Notes on band gap, mean nearest-neighbour distance and elastic constant C11 of crystals that contain sodium

The table below lists the band gap, mean nearest-neighbour distance and elastic constant C11 of 8 crystals that contain sodium, which I calculated with LDA in GPAW.

```
crystal,band gap (eV),mean nearest-neighbour distance (Å),C11 (GPa)
Na2Cd3Te4 (P-43m),0.90,2.85,45.5
Na3BiSe4 (I-43m),0.00,2.75,33.7
NaYS2 (R-3m),2.01,2.73,120.5
NaLiSe (P4/nmm),2.49,2.65,73.7
NaCuS (P4/nmm),0.43,2.52,123.1
Cs2NaBiF6 (Fm-3m),4.85,2.42,85.4
NaF (rock salt),6.40,2.26,135.8
NaTi2BiO6 (P4mm),2.27,1.95,269.6
```

NaTi2BiO6 has the highest elastic constant C11 in the table, 269.6 GPa, and Na3BiSe4 has the lowest elastic constant C11, 33.7 GPa. Sorting by mean nearest-neighbour distance roughly reverses the order by elastic constant C11, since larger mean nearest-neighbour distances tend to come with lower elastic constants C11. Na2Cd3Te4 and Na3BiSe4 go against this. Na2Cd3Te4 has the larger mean nearest-neighbour distance of the two, 2.85 Å compared with 2.75 Å, but its elastic constant C11, 45.5 GPa, is higher than the 33.7 GPa of Na3BiSe4. The band gaps are LDA values, and these are usually smaller than measured ones.